Crystals that contain titanium: maximum zone-centre phonon frequency without LO shift, minimum optical phonon frequency and volume per atom

The table lists the maximum zone-centre phonon frequency without LO shift, minimum optical phonon frequency and volume per atom of 19 crystals that contain titanium, calculated with PET-OMat-S in UPET.

| crystal | max. phonon at Γ, no LO shift (cm⁻¹) | min. optical phonon at Γ (cm⁻¹) | volume per atom (Å³) |
|---|---|---|---|
| TiMo2 (P2_1/m) | 236 | 126 | 15.95 |
| Ti2PtSi2 (P4/mbm) | 474 | 68 | 14.90 |
| TiTa2VC4 (Pmmm) | 732 | 118 | 10.52 |
| TiTaAl9Ni (Fmm2) | 376 | -38 | 15.54 |
| Ti2PtRh (P4/mmm) | 287 | 98 | 15.48 |
| Zr3Hf2Ti3Si8 (Pmm2) | 373 | -85 | 16.90 |
| TiNb3C2N2 (R3m) | 664 | 97 | 10.97 |
| ZrTi2Nb2N5 (R3m) | 548 | 99 | 10.68 |
| ZrTi5N6 (P-3m1) | 572 | 104 | 10.03 |
| TiSiC2 (Cm) | 802 | 56 | 11.90 |
| TiMo3 (Pm-3n) | 265 | 119 | 16.03 |
| TiCo6W (P-6m2) | 287 | 116 | 11.49 |
| Ti2TaWN2 (P4mm) | 544 | 74 | 12.53 |
| TiNb2N3 (C2/m) | 598 | -167 | 10.57 |
| Mg2TiGeO6 (R3) | 677 | 186 | 10.33 |
| HfTiRu3 (P4mm) | 242 | 12 | 15.73 |
| TiMoCN (R3m) | 661 | 143 | 10.08 |
| TiCoNiSi6 (I4mm) | 401 | 138 | 14.25 |
| TiW (Cmmm) | 211 | 143 | 16.22 |

Of all crystals listed, Zr3Hf2Ti3Si8 has the largest volume per atom (16.90 Å³), while ZrTi5N6 has the smallest volume per atom (10.03 Å³). A higher maximum zone-centre phonon frequency without LO shift generally goes with a smaller volume per atom, although not in every case. TiSiC2 and ZrTi5N6 run against this tendency. TiSiC2 has the higher maximum zone-centre phonon frequency without LO shift of the two (802 cm⁻¹ against 572 cm⁻¹), yet its volume per atom is larger (11.90 Å³ against 10.03 Å³). For the 6 crystals that contain nitrogen, the mean volume per atom is 10.81 Å³. The remaining crystals average 14.25 Å³. The table reports imaginary phonon frequencies with a negative sign. Any such frequency implies that the structure is not stable in this form. Whether all of these crystals can be made is not settled by such calculations. Some of them exist only on paper.